### Calculated values: minimum direct gaps of crystals that contain fluorine

The table below lists minimum direct gaps for 16 crystals that contain fluorine, calculated with PBE in FLEUR. Before these calculations, all crystal structures were relaxed with PBEsol. Note on the mass column: it is determined by the formula and involves no calculation.

| crystal | structure | minimum direct gap (eV) | mean atomic mass (u) |
|---|---|---|---|
| AlF3 | R-3c | 7.93 | 21.0 |
| CaF2 | fluorite | 7.67 | 26.0 |
| K2HfF6 | C2/c | 6.79 | 41.2 |
| CsRbF2 | P4/mmm | 6.16 | 64.1 |
| Cs2NaF3 | P-3m1 | 5.75 | 57.6 |
| Cs2TiF6 | P-3m1 | 5.03 | 47.5 |
| Na2HF | P4/mmm | 4.99 | 16.5 |
| RbMg2TlF6 | P4/mmm | 4.82 | 45.2 |
| RbKBrF | Pmmm | 4.60 | 55.9 |
| MgCdF4 | Cmmm | 4.49 | 35.5 |
| ZrNF | half-Heusler | 3.82 | 41.4 |
| LuSF | R-3m | 3.13 | 75.3 |
| MgAgF3 | cubic perovskite | 2.73 | 37.8 |
| YH2F | P4/mmm | 2.55 | 27.5 |
| BaHgF4 | R-3m | 2.50 | 69.0 |
| MgZnH2F2 | Cmmm | 1.08 | 21.6 |

The minimum direct gap of AlF3 is the largest in the set (7.93 eV), and that of MgZnH2F2 is the smallest (1.08 eV). Knowing the minimum direct gap of a crystal here tells you little about its mean atomic mass. YH2F and BaHgF4 have nearly the same minimum direct gap (2.55 eV and 2.50 eV) but clearly different mean atomic mass (27.5 u and 69.0 u). Splitting the table, the 3 crystals that contain hydrogen average 2.87 eV in minimum direct gap, against 5.03 eV for all others.